Point defects in crystals that contain aluminium, with calculated distance to the site's neighbours and change in volume per atom

This table gives the distance to the site's neighbours and change in volume per atom of 17 point defects in crystals that contain aluminium. The values come from MACE-MPA-0 calculations run in MACE.

| crystal | crystal structure | defect | mean distance to neighbours (Å) | change in volume (%) |
|---|---|---|---|---|
| Ga3AlN4 | P3m1 | P-doped, cell of 32 atoms | 2.21 | 4.2 |
| AlGaO3 | P2_1 | 16.7% N | 1.87 | 2.3 |
| Al3InC3 | P-6m2 | 8.33% Sn | 2.19 | 1.9 |
| AlGaIn2P4 | R3m | 6.25% Te | 2.78 | 1.6 |
| AlGaIn2O6 | P-6m2 | Zn-doped, cell of 40 atoms | 2.06 | 1.6 |
| Al2Ga3P5 | R3m | Ge-doped, cell of 30 atoms | 2.43 | 1.1 |
| Al4C3 | R-3m | B-doped, −1.5% biaxial strain in the (0001) plane, cell of 28 atoms | 2.02 | 1.0 |
| Al4Co2NiIr | Pmmm | 12.5% Cu | 2.50 | 0.7 |
| ScAl2GaN4 | Pm | C-doped, +3% biaxial strain in the (010) plane, cell of 32 atoms | 2.05 | 0.5 |
| Ti2AlN | P6_3/mmc | 25% Zn | 2.92 | 0.4 |
| Al7As5P2 | R3m | 4.76% Ge | 2.47 | 0.1 |
| Al5Mo | P6_322 | V-doped, cell of 36 atoms | 2.77 | −0.1 |
| AlAs | zinc blende | Be-doped, cell of 54 atoms | 2.33 | −0.4 |
| Al3Ag | P4/mmm | 16.7% Si, −1% biaxial strain in the (001) plane | 2.86 | −0.4 |
| Ti2AlC | P6_3/mmc | N-doped, cell of 32 atoms | 2.09 | −0.6 |
| TiAl4Cu | I4/mmm | Ni-doped, cell of 24 atoms | 2.63 | −0.6 |
| AlGaSbAs | Pmm2 | C-doped, cell of 32 atoms | 2.04 | −3.6 |

Knowing the distance to the site's neighbours of a crystal here gives no clear hint about its change in volume per atom. C-doped ScAl2GaN4 and C-doped AlGaSbAs have nearly the same distance to the site's neighbours, at 2.05 Å and 2.04 Å. Their values of the change in volume per atom differ clearly, at 0.5 % and −3.6 %.